## Computed transverse speed of sound, Young's modulus and volume per atom for crystals of three elements

Calculated with LDA in the unnamed plane-wave code, the transverse speed of sound, Young's modulus and volume per atom of 12 crystals of three elements are summarized in the following table.

```
crystal,structure,transverse speed of sound (km/s),Young's modulus (GPa),volume per atom (Å³)
Ba4SeS7,P1,1.8,36,27.736
ScPO4,I-4,3.0,46,21.183
In4SbAs3,P-43m,2.1,66,28.860
ScPdSn,half-Heusler,2.2,98,20.451
MnZn3S4,Pm-3m,3.2,134,15.216
Pd2AsP3,P1,3.1,154,16.745
NaCrO2,C2/m,4.3,220,9.502
LiCrO2,C2/m,4.4,222,8.059
Mn3Ge2Sn,P6/mmm,3.4,232,14.861
ReMoO6,P4/mnc,4.5,268,13.100
Mn2FeNi,P4/mmm,4.4,460,9.870
HfTi3N4,Pm-3m,5.0,495,9.694
```

Crystals with a higher transverse speed of sound tend to have a smaller volume per atom. One departure from this trend involves ReMoO6 and NaCrO2: although the transverse speed of sound of ReMoO6 is higher (4.5 km/s versus 4.3 km/s), its volume per atom, 13.100 Å³, is larger than that of NaCrO2, 9.502 Å³. In4SbAs3 shows the largest volume per atom in the set, 28.860 Å³, and LiCrO2 the smallest, 8.059 Å³.